**Elemental crystals: elastic constant C33, mean nearest-neighbour distance and estimated Vickers hardness**

PBEsol calculations performed in the unnamed code provide the elastic constant C33, mean nearest-neighbour distance and estimated Vickers hardness of the 9 elemental crystals collected here.

```
crystal	structure	C33 (GPa)	mean nearest-neighbour distance (Å)	estimated Vickers hardness (GPa)
C	P6_3/mmc	1334	1.53	80.54
Si	P6_3/mmc	211	2.35	9.14
C	I4/mmm	1219	1.52	63.95
Sn	P6_3/mmc	88	2.83	3.43
Si	R-3	144	2.36	9.15
Ge	P6_3/mmc	150	2.45	7.03
Si	diamond	156	2.35	9.28
Sn	R-3	53	2.85	2.87
Ge	R-3	106	2.48	6.62
```

The elastic constant C33 ranges from 53 GPa for Sn (R-3) to 1334 GPa for C (P6_3/mmc). A higher elastic constant C33 is, for most entries, accompanied by a smaller mean nearest-neighbour distance. C (P6_3/mmc) and C (I4/mmm) run counter to this tendency. With 1334 GPa, C (P6_3/mmc) has a higher elastic constant C33 than C (I4/mmm) with 1219 GPa, but a larger mean nearest-neighbour distance: 1.53 Å compared with 1.52 Å.